For 9 films that contain aluminium, the table gives the mean nearest-neighbour distance and work function. The calculations used PBE as implemented in SIESTA.

```
crystal         crystal structure                     film  mean nearest-neighbour distance (Å)  work function (eV)
AlCo(110)                       –   8 Å, Al at the surface                                 2.43               4.688
AlNi2Ge(110)                    –   8 Å, Ge at the surface                                 2.47               4.525
AlNi(110)               CsCl type                   12.3 Å                                 2.48               4.590
Ta2Al3Ru5(110)                  –  11 Å, Ta at the surface                                 2.60               4.551
AlAu2Ge3(311)                   –   8 Å, Al at the surface                                 2.63               4.250
Li2AlAg(110)                F-43m                    4.4 Å                                 2.65               3.141
MgAlTlCu(001)                   –   7 Å, Tl at the surface                                 2.68               3.711
AlAg(11-20)               WC type                    7.4 Å                                 2.74               4.033
TaAl(110)                  P4/mmm                    6.0 Å                                 2.82               3.829
```

At 4.688 eV, the work function of AlCo(110) is the largest in the set. The work function of Li2AlAg(110) is the smallest, at 3.141 eV. Where the mean nearest-neighbour distance is larger, the work function is usually smaller. For AlAg(11-20) and Li2AlAg(110) the order is not as expected. AlAg(11-20) has a larger mean nearest-neighbour distance (2.74 Å against 2.65 Å) and a larger work function (4.033 eV against 3.141 eV).